**Density and volume per atom of crystals that contain zinc**

Below are 8 crystals that contain zinc. For each, the table gives density and volume per atom, calculated with PBEsol in GPAW 26.7.0.

```
crystal              density (g/cm³)  volume per atom (Å³)
ZnCdTeSe (R3m)                   5.7                 27.86
ZnCdCu2Ag2 (Imm2)                9.1                 15.84
ZnNi2O4 (spinel)                 6.0                  9.70
ZnCd3Te4 (Cmmm)                  7.2                 26.15
Zn4TeSe2S (Pmm2)                 5.3                 22.77
MgZnO2 (P6_3mc)                  4.3                 11.87
MgZn3Cd4Te8 (I-4m2)              5.6                 31.40
Zn2Cd2TeS3 (P3m1)                5.0                 23.84
```

ZnCdCu2Ag2 has the highest density in the table, at 9.1 g/cm³. MgZnO2 has the lowest density, at 4.3 g/cm³. No clear link between density and volume per atom appears here. To find the density, divide the mean atomic mass by the volume per atom. Taking mass in u and volume in Å³, a factor of 1.6605 converts the result to g/cm³. A mean density of 6.5 g/cm³ holds for the 5 crystals that contain cadmium. The remaining crystals average 5.2 g/cm³. Calculations of this kind do not show whether all of these crystals can be made. Some exist only on paper.